**Crystals that contain lanthanum: Young's modulus, bulk modulus and density**

Calculations with PET-OMat-S in UPET 0.3.1 gave the Young's modulus, bulk modulus and density shown here. The set covers 12 crystals that contain lanthanum.

| crystal | Young's modulus (GPa) | bulk modulus (GPa) | density (g/cm³) |
|---|---|---|---|
| NaLaSn2S6 (P4/mmm) | 45.12 | 53.15 | 3.9 |
| LaLuCrGa6 (F-43m) | 45.70 | 77.56 | 7.5 |
| LiLaPbP2 (Pmmm) | 49.32 | 56.92 | 6.2 |
| La2Ir2I (P6_3/mmc) | 60.07 | 57.16 | 8.9 |
| LaYRh2As2 (Pmm2) | 61.22 | 107.22 | 7.6 |
| La3LuS4 (Pm-3m) | 78.19 | 80.14 | 6.2 |
| LaAlRu (Imma) | 93.38 | 92.00 | 7.3 |
| La2Al3Fe (R-3m) | 98.03 | 71.21 | 5.4 |
| LaCoCuGe2 (I-4m2) | 130.67 | 97.57 | 7.5 |
| LaZnSi (P6_3/mmc) | 130.90 | 73.92 | 5.7 |
| La2Zn2CoNi7 (P-6m2) | 138.97 | 121.57 | 8.2 |
| LaHfN2 (P4/mmm) | 255.54 | 175.32 | 9.6 |

In most cases, where the Young's modulus is higher, the bulk modulus is higher. LaZnSi goes against this. Its Young's modulus is higher than that of LaYRh2As2 (130.90 GPa against 61.22 GPa). Yet its bulk modulus is lower (73.92 GPa against 107.22 GPa).